Crystals of space group Pmm2 that contain selenium: lattice parameter a, density and band gap

Below are 10 crystals of space group Pmm2 that contain selenium with their lattice parameter a, density and band gap, all computed with r2SCAN+D3(BJ) using GPAW.

| crystal | a (Å) | density (g/cm³) | band gap (eV) |
|---|---|---|---|
| Zn2Be2TeSe3 | 3.87 | 5.116 | 2.1 |
| ZnBeTeSe | 3.95 | 5.268 | 2.0 |
| Be2Cd2TeSe3 | 3.96 | 5.364 | 1.4 |
| MgHgTeSe | 4.47 | 5.845 | 0.9 |
| CdHgTeSe | 4.49 | 6.812 | 0.2 |
| VMo3Se8 | 3.31 | 6.647 | 0.0 |
| NbW2MoSe8 | 3.34 | 7.918 | 0.0 |
| NbWMo2Se8 | 3.34 | 7.346 | 0.0 |
| TiW2MoSe8 | 3.33 | 7.625 | 0.0 |
| NbMo3Se8 | 3.34 | 6.766 | 0.0 |

Of all entries, CdHgTeSe reaches the largest lattice parameter a, 4.49 Å, while VMo3Se8 has the smallest lattice parameter a, 3.31 Å. In this table, a larger band gap usually comes with a larger lattice parameter a. An exception: Zn2Be2TeSe3 has a larger band gap than CdHgTeSe (2.1 eV against 0.2 eV), yet its lattice parameter a is smaller (3.87 Å against 4.49 Å). ZnBeTeSe is another exception: its band gap is larger than that of MgHgTeSe (2.0 eV against 0.9 eV), yet its lattice parameter a, 3.95 Å, is smaller than the 4.47 Å of MgHgTeSe. Crystals that contain tellurium (5 in the table) average 4.15 Å in lattice parameter a, while the others average 3.33 Å. Whether each of these crystals can actually be made is not settled by such calculations, and some are purely hypothetical.